We take 9 crystals that contain gallium and compare their band gap, mean nearest-neighbour distance and density, calculated with LDA using CP2K. The volumes come from LDA, which usually puts them slightly below measured values. As a result, densities are slightly too high.

| crystal | structure | band gap (eV) | mean nearest-neighbour distance (Å) | density (g/cm³) |
|---|---|---|---|---|
| GaSn11 | Cm | 0.000 | 2.941 | 7.504 |
| Ga3In5 | C2/m | 0.000 | 3.085 | 7.289 |
| GaIn3Te4 | I-42m | 0.000 | 2.864 | 6.601 |
| Ga3InN4 | Pm | 1.043 | 1.954 | 6.482 |
| GaB2SbN4 | Amm2 | 0.000 | 1.689 | 5.768 |
| Ga2SnO4 | Ama2 | 2.924 | 1.875 | 5.310 |
| GaS | R3m | 1.318 | 2.314 | 4.112 |
| GaS | R-3m | 1.403 | 2.317 | 4.090 |
| Al3GaAs3P | Pmm2 | 1.361 | 2.394 | 3.894 |

As the band gap goes up, the density mostly goes down. Take Ga2SnO4 and Al3GaAs3P: the band gap is larger for Ga2SnO4 (2.924 eV against 1.361 eV), but the density is higher (5.310 g/cm³ against 3.894 g/cm³).